# Effective hole mass and minimum direct gap of crystals that contain arsenic

Each row is one of 7 crystals that contain arsenic. The effective hole mass and minimum direct gap come from calculations with MS2. The program was VASP. The calculations used structures already relaxed with a different method, PBEsol.

| crystal | structure | hole mass (mₑ) | minimum direct gap (eV) |
|---|---|---|---|
| As2Se5 | Fdd2 | 1.05 | 1.969 |
| Al5As4P | I-4m2 | 0.31 | 1.913 |
| Al4SbAs3 | I-42m | 0.27 | 1.508 |
| MgGeAs2 | Pna2_1 | 0.25 | 1.314 |
| AlGaInAs3 | Imm2 | 0.15 | 0.930 |
| Al7GaSb4As4 | Cm | 0.26 | 0.806 |
| AlIn2SbAs2 | P3m1 | 0.08 | 0.296 |

Of all the crystals here, As2Se5 has the largest minimum direct gap: 1.969 eV. At the other end sits AlIn2SbAs2, with 0.296 eV. Here minimum direct gap and effective hole mass mostly rise together. A larger minimum direct gap usually comes with a larger effective hole mass. MgGeAs2 is an exception. Its minimum direct gap is larger than that of Al7GaSb4As4 (1.314 eV against 0.806 eV). Yet its effective hole mass is smaller: 0.25 mₑ against 0.26 mₑ. Take the averages. The 3 crystals that contain antimony come to 0.870 eV in minimum direct gap, and the rest to 1.532 eV.